Calculated density of states near the Fermi level and mean nearest-neighbour distance of crystals of space group Pmm2

Listed below are the density of states near the Fermi level and mean nearest-neighbour distance of 11 crystals of space group Pmm2, as calculated with PBE using the unnamed code.

| crystal | DOS within 0.2 eV of the Fermi level (states/eV per atom) | mean nearest-neighbour distance (Å) |
|---|---|---|
| Li3Ag3Sn2 | 0.266 | 2.88 |
| Ag6SnBi | 0.262 | 2.97 |
| CoNiSi2 | 0.362 | 2.36 |
| NiCuAg4Sb2 | 0.364 | 2.82 |
| Zn3Ag3Si2 | 0.353 | 2.76 |
| YGaIn2P4 | 0.460 | 2.69 |
| Ti2Ta2Si3Ge | 0.453 | 2.58 |
| Zn3Ag3Sn2 | 0.319 | 2.83 |
| CuPd5Sn2 | 0.402 | 2.77 |
| Zn3Ag3Ge2 | 0.349 | 2.81 |
| Zn3Ag3Pb2 | 0.343 | 2.82 |

The density of states near the Fermi level is highest for YGaIn2P4 (0.460 states/eV per atom) and lowest for Ag6SnBi (0.262 states/eV per atom). In general, a larger mean nearest-neighbour distance is accompanied by a lower density of states near the Fermi level. Counter to this tendency, the density of states near the Fermi level of NiCuAg4Sb2 (0.364 states/eV per atom) is higher than that of Zn3Ag3Si2 (0.353 states/eV per atom), even though the mean nearest-neighbour distance of NiCuAg4Sb2 is larger (2.82 Å vs 2.76 Å). It should be kept in mind that these calculations give no indication of whether all of the crystals can be prepared. Some of them exist only on paper.